The table below lists the density, mean nearest-neighbour distance and formation energy of 13 crystals that contain germanium, all calculated with PBE+D3(BJ) in GPAW.

```json
[
  {"crystal": "Ni2Pt3Si3Ge2 (Cmmm)", "density (g/cm³)": 10.63, "mean nearest-neighbour distance (Å)": 2.4228, "formation energy (eV/atom)": -0.29},
  {"crystal": "Ge4TeSe3S4 (P3m1)", "density (g/cm³)": 5.12, "mean nearest-neighbour distance (Å)": 2.5129, "formation energy (eV/atom)": -0.23},
  {"crystal": "TaInGe2Te8 (Cm)", "density (g/cm³)": 7.18, "mean nearest-neighbour distance (Å)": 2.7552, "formation energy (eV/atom)": -0.13},
  {"crystal": "Ge4Se3S5 (P3m1)", "density (g/cm³)": 4.68, "mean nearest-neighbour distance (Å)": 2.4689, "formation energy (eV/atom)": -0.28},
  {"crystal": "GeSn3Se8 (P-3m1)", "density (g/cm³)": 5.95, "mean nearest-neighbour distance (Å)": 2.6547, "formation energy (eV/atom)": -0.31},
  {"crystal": "Ge3SeS5 (P3m1)", "density (g/cm³)": 4.26, "mean nearest-neighbour distance (Å)": 2.4354, "formation energy (eV/atom)": -0.33},
  {"crystal": "GeS2 (I-42d)", "density (g/cm³)": 3.29, "mean nearest-neighbour distance (Å)": 2.2444, "formation energy (eV/atom)": -0.43},
  {"crystal": "MoGeAs2F4 (Amm2)", "density (g/cm³)": 4.03, "mean nearest-neighbour distance (Å)": 1.9478, "formation energy (eV/atom)": -1.11},
  {"crystal": "GeSn3S8 (I-42m)", "density (g/cm³)": 3.87, "mean nearest-neighbour distance (Å)": 2.3531, "formation energy (eV/atom)": -0.43},
  {"crystal": "GeP (C2/m)", "density (g/cm³)": 4.36, "mean nearest-neighbour distance (Å)": 2.3674, "formation energy (eV/atom)": -0.02},
  {"crystal": "Ge2Sn2Se7S (Cm)", "density (g/cm³)": 5.68, "mean nearest-neighbour distance (Å)": 2.5836, "formation energy (eV/atom)": -0.27},
  {"crystal": "LiAgGe (P6_3/mmc)", "density (g/cm³)": 6.37, "mean nearest-neighbour distance (Å)": 2.6623, "formation energy (eV/atom)": -0.20},
  {"crystal": "Ba3Ge (P6_3/mcm)", "density (g/cm³)": 3.78, "mean nearest-neighbour distance (Å)": 3.2455, "formation energy (eV/atom)": -0.18}
]
```

The formation energy ranges from -1.11 eV/atom for MoGeAs2F4 to -0.02 eV/atom for GeP. The formation energy and the mean nearest-neighbour distance tend to rise together: most crystals with a higher formation energy also have a larger mean nearest-neighbour distance. A case that does not fit is that of GeP and GeSn3Se8. The formation energy is -0.02 eV/atom for GeP and -0.31 eV/atom for GeSn3Se8, and the mean nearest-neighbour distance is 2.3674 Å and 2.6547 Å, so the crystal with the higher formation energy here has the smaller mean nearest-neighbour distance.